Calculation results for crystals of space group P4/mmm that contain ruthenium, longitudinal speed of sound and elastic constant C13

The table covers 11 crystals of space group P4/mmm that contain ruthenium. Its columns give the longitudinal speed of sound and elastic constant C13. Every value comes from a calculation with PET-OMat-S in UPET.

| crystal | longitudinal speed of sound (km/s) | C13 (GPa) |
|---|---|---|
| SrRuNO2 | 6.6 | 93.0 |
| Al3Rh2Ru | 6.5 | 117.9 |
| NiRuSi2 | 6.3 | 173.9 |
| TaRuC2 | 6.0 | 154.7 |
| Al4CoPtRu2 | 6.0 | 125.2 |
| Ti2NiRu | 5.8 | 142.8 |
| TaRu3Si2 | 5.8 | 174.6 |
| Al3PtRu2 | 5.7 | 124.7 |
| Al6Cu3PtRu2 | 5.6 | 119.5 |
| Ga2PtRu | 4.6 | 126.4 |
| MnGa2Ru | 4.5 | 102.1 |

TaRu3Si2 has the highest elastic constant C13 in the table, at 174.6 GPa. SrRuNO2 has the lowest, at 93.0 GPa. Sorting by the longitudinal speed of sound does not sort the elastic constant C13 in any clear way.

Whether all of these crystals can be made is not shown by such calculations. Some have never been more than hypothetical.